# Densities of states near the Fermi level for a set of crystals of space group P-6m2

For 9 crystals of space group P-6m2, densities of states near the Fermi level were calculated with Elk at the AM05 level, and the results are collected below. Before these calculations, all structures were relaxed with PBEsol. As for the mean atomic mass, it is given by the formula rather than computed.

```
crystal   DOS within 0.2 eV of the Fermi level (states/eV per atom)  mean atomic mass (u)
ScV2BrN2                                                       0.69                    42
SrAlSn                                                         0.38                    78
Be3In                                                          0.31                    35
SrAlSi                                                         0.41                    48
SrAlGa                                                         0.53                    61
ScV2IN2                                                        0.70                    50
TaMoC2                                                         0.43                    75
SrAlGe                                                         0.41                    62
TaNbC2                                                         0.42                    74
```

Here, density of states near the Fermi level seems unrelated to mean atomic mass. Ranked by density of states near the Fermi level, ScV2IN2 stands at the top with 0.70 states/eV per atom and Be3In at the bottom with 0.31 states/eV per atom.